## Computed ionisation energy, surface energy and band gap of films with (10-10) faces that contain phosphorus

Below are 13 films with (10-10) faces that contain phosphorus with their ionisation energy, surface energy and band gap. Each value was calculated in VASP 6.6.1 with PBE.

| crystal | crystal structure | film | ionisation energy (eV) | surface energy (J/m²) | band gap (eV) |
|---|---|---|---|---|---|
| Ga5InAs3P3(10-10) | P31m | 18.1 Å | 4.9 | 0.47 | 0.92 |
| InP(10-10) | wurtzite | 7.3 Å | 5.2 | 0.49 | 1.17 |
| AlP(10-10) | wurtzite | 13.5 Å | 5.7 | 0.78 | 1.76 |
| NaSrP(10-10) | P-62m | 20.0 Å | 2.7 | 0.67 | 0.61 |
| Mg4PBr5(10-10) | P-62m | 13.6 Å | 5.6 | 0.08 | 2.20 |
| In6Sb3AsP2(10-10) | P31m | 6.7 Å | 5.0 | 0.35 | 0.77 |
| BP(10-10) | wurtzite | 11.1 Å | 5.0 | 1.45 | 0.56 |
| GaP(10-10) | wurtzite | 13.5 Å | 5.2 | 0.64 | 1.37 |
| B6As2PN3(10-10) | P31m | 13.4 Å | 4.2 | -1.10 | 0.28 |
| Al2GaB3P3N3(10-10) | P31m | 4.8 Å | 5.4 | 1.33 | 1.48 |
| Al6As5P(10-10) | P31m | 18.1 Å | 5.3 | 0.65 | 1.50 |
| Al3Ga3Sb3As2P(10-10) | P31m | 18.8 Å | 4.5 | 0.41 | 0.49 |
| Ga6Sb3AsP2(10-10) | P31m | 18.7 Å | 4.4 | 0.32 | 0.18 |

AlP(10-10) has the highest ionisation energy in the table, 5.7 eV. NaSrP(10-10) has the lowest ionisation energy, 2.7 eV. In most cases, the band gap is larger where the ionisation energy is higher. This is a tendency, not a rule. One exception is Al3Ga3Sb3As2P(10-10). It has a higher ionisation energy than NaSrP(10-10) (4.5 eV against 2.7 eV), but its band gap is smaller (0.49 eV against 0.61 eV).